What you see in the table are the mean nearest-neighbour distance and ionisation energy of 11 sheets that contain platinum, calculated with PBE+D3(BJ) using VASP 6.6.1.

```
crystal                    form  mean nearest-neighbour distance (Å)  ionisation energy (eV)
PtTe2              single layer                                2.690                    4.67
HfPtSe4            single layer                                2.574                    5.15
HfPt3Se8           single layer                                2.536                    5.21
Pt4SnSe10              2 layers                                2.531                    4.96
PtSe2      parallel, Se over Pt                                2.516                    5.14
Pt5Se8S2               2 layers                                2.474                    4.90
Pt2Se3S            single layer                                2.458                    4.76
Pt3Se4S2           single layer                                2.454                    5.88
PtS2                   4 layers                                2.390                    5.30
PdPtS4             single layer                                2.386                    6.30
PtO2         parallel, O over O                                2.046                    6.93
```

- The mean nearest-neighbour distance is largest for PtTe2 (2.690 Å) and smallest for PtO2 (2.046 Å).
- In general, a higher ionisation energy comes with a smaller mean nearest-neighbour distance in this table, with some exceptions.
- One pair that breaks the pattern is HfPtSe4 and Pt2Se3S. The ionisation energy of HfPtSe4 is 5.15 eV and that of Pt2Se3S is 4.76 eV, yet the mean nearest-neighbour distance of HfPtSe4, 2.574 Å, is larger than the 2.458 Å of Pt2Se3S.
- There is a further exception when you compare HfPt3Se8 with Pt5Se8S2. The ionisation energy of HfPt3Se8 is higher (5.21 eV versus 4.90 eV). Its mean nearest-neighbour distance is nevertheless larger, 2.536 Å against 2.474 Å for Pt5Se8S2.